**Computed values for crystals that contain aluminium: formation energy, density, minimum direct gap and mean nearest-neighbour distance**

This table lists the formation energy, density, minimum direct gap and mean nearest-neighbour distance of 12 crystals that contain aluminium. All values were calculated with N12 in VASP.

| crystal | structure | formation energy (eV/atom) | density (g/cm³) | minimum direct gap (eV) | mean nearest-neighbour distance (Å) |
|---|---|---|---|---|---|
| AlN | wurtzite | -1.27 | 3.372 | 4.50 | 1.8689 |
| AlN | R3m | -1.25 | 3.369 | 4.42 | 1.8703 |
| AlGaInN3 | P3m1 | -0.40 | 5.763 | 1.04 | 1.9369 |
| AlGaAu2O4 | R-3m | -1.51 | 10.060 | 2.14 | 1.9863 |
| AlN | rock salt | -1.16 | 4.241 | 5.98 | 2.0020 |
| AlN | NiAs type | -1.00 | 4.155 | 5.43 | 2.0167 |
| AlInAu2O4 | R-3m | -1.31 | 9.807 | 1.72 | 2.0426 |
| AlAgSiS4 | I-4 | -0.65 | 3.207 | 3.42 | 2.1865 |
| Al3As2P | Imm2 | -0.39 | 3.389 | 1.63 | 2.3746 |
| AlGaInAs3 | P3m1 | -0.25 | 4.985 | 0.27 | 2.4684 |
| Al3SbAs2 | Imm2 | -0.20 | 4.025 | 1.10 | 2.4693 |
| AlCd2AuSe4 | I-42m | -0.45 | 6.075 | 0.31 | 2.4824 |

There is a trend here. As the mean nearest-neighbour distance goes up, the formation energy tends to go up too. Expect some exceptions. The trend does not hold for every pair. Compare AlInAu2O4 with AlGaInN3. The mean nearest-neighbour distance of AlInAu2O4 is 2.0426 Å, that of AlGaInN3 is 1.9369 Å. But the formation energy of AlInAu2O4 is lower, at -1.31 eV/atom against -0.40 eV/atom.